# Comparison of band gap and effective electron mass across crystals of two elements

This page collects the band gap and effective electron mass of 7 crystals of two elements, as calculated with LDA in Quantum ESPRESSO 7.5. Before these calculations, all structures had been relaxed using r2SCAN. No calculation is needed for the mean atomic mass, which is fixed by the chemical formula. The band gaps here come from LDA, which usually gives smaller values than experiment.

| crystal | band gap (eV) | mean atomic mass (u) | electron mass (mₑ) |
|---|---|---|---|
| CaO2 (I4/mmm) | 2.851 | 24.03 | 1.3 |
| CaS2 (I4/mmm) | 1.012 | 34.73 | 0.5 |
| SiO2 (P6_222) | 5.457 | 20.03 | 0.5 |
| GeO2 (P6_222) | 3.179 | 34.88 | 0.4 |
| NaCl (rock salt) | 4.795 | 29.22 | 0.4 |
| SnO2 (P6_222) | 1.858 | 50.24 | 0.3 |
| AgCl (rock salt) | 0.604 | 71.66 | 0.2 |

The effective electron mass ranges from 0.2 mₑ for AgCl up to 1.3 mₑ for CaO2. Crystals with a higher mean atomic mass mostly show a smaller effective electron mass, with some exceptions. Comparing CaO2 and SiO2 shows an exception. The mean atomic mass is higher for CaO2 (24.03 u) than for SiO2 (20.03 u). The effective electron mass, however, is larger for CaO2 (1.3 mₑ) than for SiO2 (0.5 mₑ). The series SiO2 0.5 mₑ, GeO2 0.4 mₑ, SnO2 0.3 mₑ changes a single element down a group, and the effective electron mass falls with each step.